Results for films that contain aluminium: mean nearest-neighbour distance and surface energy

This table contains mean nearest-neighbour distance and surface energy of 6 films that contain aluminium. The values come from PET-MAD-S 1.6 calculations run in UPET 0.3.1.

| crystal | crystal structure | film | mean nearest-neighbour distance (Å) | surface energy (J/m²) |
|---|---|---|---|---|
| Al4C3(11-20) | R-3m | 8.4 Å | 1.9515 | 2.0 |
| AlInSbN(11-20) | R3m | 7.7 Å | 2.1050 | 0.3 |
| Al2AsP(11-20) | P3m1 | 11.9 Å | 2.3682 | 0.8 |
| Al3Cu2(10-10) | P-3m1 | 10.8 Å | 2.4473 | 1.7 |
| MgAl4(10-11) | R-3m | 5.0 Å | 2.6771 | 0.9 |
| TiAl(101) | P4/mmm | 11.5 Å | 2.7986 | 1.9 |

The mean nearest-neighbour distance ranges from 1.9515 Å for Al4C3(11-20) to 2.7986 Å for TiAl(101). No clear relation between surface energy and mean nearest-neighbour distance is seen in this table.